Transverse speed of sound, Poisson's ratio and longitudinal speed of sound for crystals that contain titanium

For 17 crystals that contain titanium, the table shows transverse speed of sound, Poisson's ratio and longitudinal speed of sound. These are results of PET-OMAD-S calculations run in UPET.

```
crystal             transverse speed of sound (km/s)  Poisson's ratio  longitudinal speed of sound (km/s)
TiVMo (Imma)                                     2.6           0.3680                               5.711
Ti2W3 (C2/m)                                     2.1           0.3660                               4.547
HfTi (P4/mmm)                                    1.7           0.3643                               3.606
TiPdSi2 (Pmc2_1)                                 2.8           0.3574                               5.855
HfTiW2O8 (Pmma)                                  2.9           0.3569                               6.127
TiPdSi2 (Pmn2_1)                                 2.8           0.3563                               6.004
Ti2AlRu (P4/mmm)                                 2.8           0.3468                               5.859
TiSiC2 (R3m)                                     4.4           0.3285                               8.739
TiAl2Ru3 (P-3m1)                                 3.3           0.3003                               6.266
HfTiC (R3m)                                      2.6           0.2950                               4.795
ZrTiMo2Si4 (Pm)                                  4.0           0.2642                               7.009
TiW2SnS8 (C2/m)                                  2.2           0.2436                               3.746
TiNbAl2W2C2 (P3m1)                               3.5           0.2350                               5.971
Zr3TiSi4 (Pm)                                    4.1           0.2283                               6.945
HfTi2VSi8 (Pm)                                   4.2           0.2238                               6.962
ZrTiC2 (Pmmn)                                    5.1           0.2211                               8.576
Ti3NbSi8 (Pmm2)                                  4.6           0.2187                               7.657
```

Broadly, as the transverse speed of sound rises here, the Poisson's ratio falls. HfTiW2O8 and TiW2SnS8 are an exception. The transverse speed of sound of HfTiW2O8, 2.9 km/s, exceeds that of TiW2SnS8, 2.2 km/s, yet the Poisson's ratio of HfTiW2O8 is higher: 0.3569 against 0.2436. Taking the 3 crystals that contain zirconium, the Poisson's ratio averages 0.2379, against 0.3115 for the remainder. TiVMo has the highest Poisson's ratio in the table, at 0.3680, and Ti3NbSi8 the lowest, at 0.2187.

These calculations say nothing about whether each crystal can be made. Some have only ever existed on paper.